## Calculated volume per atom and density for crystals of three elements

Below are 8 crystals of three elements. Their volume per atom and density come from PBEsol calculations carried out in VASP. The mean atomic mass is not a result of the calculations. It follows from the formula.

| crystal | structure | volume per atom (Å³) | density (g/cm³) | mean atomic mass (u) |
|---|---|---|---|---|
| Zr4Se3S5 | Cm | 23.60 | 4.5 | 64 |
| Si4GePb | Imm2 | 23.18 | 4.7 | 65 |
| Ta3NbS10 | Pmm2 | 23.97 | 4.7 | 68 |
| NaBiS2 | Pmmn | 23.31 | 5.3 | 74 |
| AlGaCu | half-Heusler | 15.54 | 5.7 | 53 |
| GdCo2Ni3 | Cmmm | 13.17 | 9.5 | 75 |
| NiBiO3 | cubic perovskite | 10.70 | 9.8 | 63 |
| InAuPd3 | Cm | 16.22 | 12.9 | 126 |

A higher density tends to go with a smaller volume per atom in this table. InAuPd3 and GdCo2Ni3 go against this tendency: InAuPd3 has the higher density (12.9 g/cm³ against 9.5 g/cm³), yet its volume per atom, 16.22 Å³, is larger than that of GdCo2Ni3, 13.17 Å³. Although InAuPd3 has the larger volume per atom, it is the denser of the two. The reason is its heavier atoms: their mean mass is 126 u, against 75 u for GdCo2Ni3. Density is mean atomic mass over volume per atom, so the mass difference outweighs the volume difference. InAuPd3 has the highest density in the table, 12.9 g/cm³, and Zr4Se3S5 the lowest, 4.5 g/cm³.